### Calculated values of minimum optical phonon frequency, formation energy and minimum direct gap for crystals of two elements

For 11 crystals of two elements, the table gives the minimum optical phonon frequency, formation energy and minimum direct gap as we calculate them with PBE, using GPAW 26.7.0. The column of mean atomic masses needs no calculation, since the formula fixes it.

```
crystal  structure  min. optical phonon at Γ (cm⁻¹)  formation energy (eV/atom)  mean atomic mass (u)  minimum direct gap (eV)
Al2O3         R-3c                              288                     -2.9502                 20.39                      5.8
AlF3     ReO3 type                              221                     -3.4880                 20.99                      8.1
CaF2          Pnma                               81                     -3.8531                 26.02                      7.4
TiO2          Pbcn                              134                     -3.0008                 26.62                      2.7
Si5Ge         P31m                               90                      0.0238                 35.51                      0.7
SrC2        I4/mmm                              183                     -0.0611                 37.21                      2.5
ZrO2      P4_2/mnm                              116                     -3.4125                 41.07                      3.6
CdP2        Pna2_1                               56                     -0.1619                 58.12                      1.7
SnS2         Fd-3m                               60                     -0.3895                 60.94                      1.3
BaS2          C2/c                               65                     -1.4431                 67.15                      1.6
HgSe        P3_221                               24                     -0.2091                139.78                      1.0
```

HgSe gives the lowest minimum optical phonon frequency we find in this table, 24 cm⁻¹, while Al2O3 gives the highest minimum optical phonon frequency, 288 cm⁻¹. In most cases, a higher minimum optical phonon frequency goes with a lower mean atomic mass. The tendency does not hold for SrC2 and CaF2. Although SrC2 has the higher minimum optical phonon frequency of the two, 183 cm⁻¹ against 81 cm⁻¹, its mean atomic mass of 37.21 u is higher than the 26.02 u of CaF2.